The table lists 8 crystals of four elements together with their mean nearest-neighbour distance, net spin moment per atom and Fermi velocity, calculated with WC in Quantum ESPRESSO. Unlike the other columns, the mean atomic mass is obtained from the formula and not from calculation.

```
crystal,mean atomic mass (u),mean nearest-neighbour distance (Å),net moment per atom (μB),mean Fermi velocity (×10⁵ m/s)
AlCoAgIr (F-43m),97,2.62,0.310,2.7
CoNiPtRu (Pmmm),103,2.57,0.731,2.7
CoNiPdRu (Pmmm),81,2.55,0.919,2.5
AlCoCuIr (F-43m),85,2.52,0.270,2.7
AlCoNiIr (F-43m),84,2.51,0.540,2.5
MnCoNiRu (Pmmm),68,2.51,0.602,2.6
MnCoRuSi (F-43m),61,2.49,1.001,1.8
FeCoRuSi (F-43m),61,2.48,1.147,3.2
```

The net spin moment per atom and the mean atomic mass tend to move in opposite directions across the table. An exception is CoNiPtRu compared with AlCoCuIr. Although CoNiPtRu has the larger net spin moment per atom, 0.731 μB against 0.270 μB, its mean atomic mass of 103 u is higher than the 85 u of AlCoCuIr.